### Computed maximum atomic spin moment, maximum shift of a host atom and defect formation energy: point defects in crystals that contain nickel

Unnamed-code calculations with PBEsol give the maximum atomic spin moment, maximum shift of a host atom and defect formation energy listed here for 10 point defects in crystals that contain nickel.

| crystal | crystal structure | defect | max. spin moment of an atom (μB) | max. shift of a host atom (Å) | defect formation energy (eV) |
|---|---|---|---|---|---|
| FeNi | P4/mmm | Ni-on-Fe antisite, cell of 32 atoms | 2.6 | 0.02 | 0.10 |
| Co2NiPt | Pmmm | H interstitial, cell of 33 atoms | 1.8 | 0.06 | 0.26 |
| NiCu | R-3m | B interstitial, cell of 33 atoms | 0.1 | 0.16 | 0.43 |
| In2Ni9Sb | P4/mmm | In-on-Ni antisite (site 4 of 4), cell of 48 atoms | 0.0 | 0.19 | 0.79 |
| CoNi9Pd2 | P4/mmm | Ni vacancy (site 2 of 4), cell of 47 atoms | 1.8 | 0.10 | 1.30 |
| Fe2Ni3Pt3 | Pmm2 | Fe vacancy (site 1 of 2), cell of 31 atoms | 3.0 | 0.03 | 1.57 |
| FeNiB2 | Amm2 | Fe vacancy, cell of 23 atoms | 0.9 | 0.09 | 1.86 |
| FeCo2Ni | P3m1 | Co vacancy (next to 9 Co and 3 Fe), cell of 35 atoms | 2.4 | 0.04 | 2.11 |
| Fe2NiPt | Cmmm | Pt vacancy, cell of 31 atoms | 2.8 | 0.08 | 2.68 |
| Ti2CoNiO6 | R3 | Co-on-Ti antisite (site 1 of 2), cell of 40 atoms | 2.5 | 0.12 | 6.13 |

The largest maximum atomic spin moment belongs to the Fe vacancy in Fe2Ni3Pt3 (3.0 μB), the smallest to the In-on-Ni antisite in In2Ni9Sb (0.0 μB). Where the maximum shift of a host atom is larger, the maximum atomic spin moment is usually smaller. The trend fails for the Co-on-Ti antisite in Ti2CoNiO6 against the H interstitial in Co2NiPt. Maximum shift of a host atom: 0.12 Å and 0.06 Å. Maximum atomic spin moment: 2.5 μB and 1.8 μB. So the Co-on-Ti antisite in Ti2CoNiO6 has the larger maximum shift of a host atom, yet its maximum atomic spin moment is larger. 5 crystals here contain iron. Their maximum atomic spin moment averages 2.3 μB, against 1.2 μB for the others. All defects are neutral, and their energies are for atoms exchanged with the pure elements.